This report covers 15 copper interstitials. Their maximum shift of a host atom and defect formation energy were obtained from PBE calculations carried out in the unnamed plane-wave code and are given in the following table.

| crystal | crystal structure | defect | max. shift of a host atom (Å) | defect formation energy (eV) |
|---|---|---|---|---|
| Ga3InSb3As | Amm2 | Cu interstitial, cell of 33 atoms | 0.2 | 1.070 |
| La2Lu2Y2O9 | P3m1 | Cu interstitial, cell of 46 atoms | 0.6 | 4.084 |
| Nb2AsP | Imm2 | Cu interstitial, cell of 37 atoms | 0.2 | 1.722 |
| AlGa2N3 | Cm | Cu interstitial, cell of 37 atoms | 0.2 | 5.958 |
| InCuSe2 | P-4m2 | Cu interstitial, cell of 33 atoms | 0.2 | 1.617 |
| Al3BN4 | Cmc2_1 | Cu interstitial, cell of 33 atoms | 0.9 | 6.263 |
| Ga2AsN | R3m | Cu interstitial, cell of 29 atoms | 0.6 | 1.183 |
| AlBSb2 | R3m | Cu interstitial, cell of 29 atoms | 0.1 | 1.294 |
| In2Ge2O7 | Fd-3m | Cu interstitial, cell of 45 atoms | 0.3 | 3.758 |
| AlIn5Sb4N2 | Pm | Cu interstitial, cell of 25 atoms | 0.3 | 0.572 |
| Al2S3 | Cc | Cu interstitial, cell of 31 atoms | 0.2 | 1.907 |
| CaTe | rock salt | Cu interstitial, cell of 33 atoms | 0.2 | 1.632 |
| TaSi3Ge2C2 | Pm | Cu interstitial, cell of 33 atoms | 0.6 | 0.113 |
| NaLaSeO | R3m | Cu interstitial, cell of 29 atoms | 0.4 | 2.224 |
| InCu7O4 | C2/m | Cu interstitial, cell of 25 atoms | 1.3 | 1.316 |

The values of defect formation energy are bounded by those of the Cu interstitial in Al3BN4 and the Cu interstitial in TaSi3Ge2C2, at 6.263 eV and 0.113 eV respectively. For these crystals, maximum shift of a host atom and defect formation energy appear to vary independently of each other. The energies listed are for neutral defects, the atoms being exchanged with the pure elements.